### Calculated formation energy and lattice parameter a of crystals of space group P3m1 that contain hydrogen

Here are 9 crystals of space group P3m1 that contain hydrogen, each with its formation energy and lattice parameter a as calculated with PET-MAD-S 1.6 in UPET 0.3.1.

| crystal | formation energy (eV/atom) | a (Å) |
|---|---|---|
| ZnAg2SiH8 | 0.3968 | 4.597 |
| CaAlSiH | -0.4591 | 4.133 |
| LiAgB2H8 | -0.0627 | 4.298 |
| CaGaSiH | -0.4551 | 4.053 |
| BaGaGeH | -0.6164 | 4.327 |
| AlGaInH9 | 0.2021 | 5.035 |
| LiCuHBr | -0.4001 | 3.419 |
| KAgB2H8 | -0.0679 | 4.492 |
| ZnAg2GeH8 | 0.4323 | 4.611 |

- The range of lattice parameter a runs from 3.419 Å for LiCuHBr up to 5.035 Å for AlGaInH9.
- Crystals with a higher formation energy tend to have a larger lattice parameter a as well.
- LiCuHBr and BaGaGeH run the other way. The formation energy of LiCuHBr, at -0.4001 eV/atom, is higher than the -0.6164 eV/atom of BaGaGeH, yet the lattice parameter a of LiCuHBr is smaller, at 3.419 Å against 4.327 Å.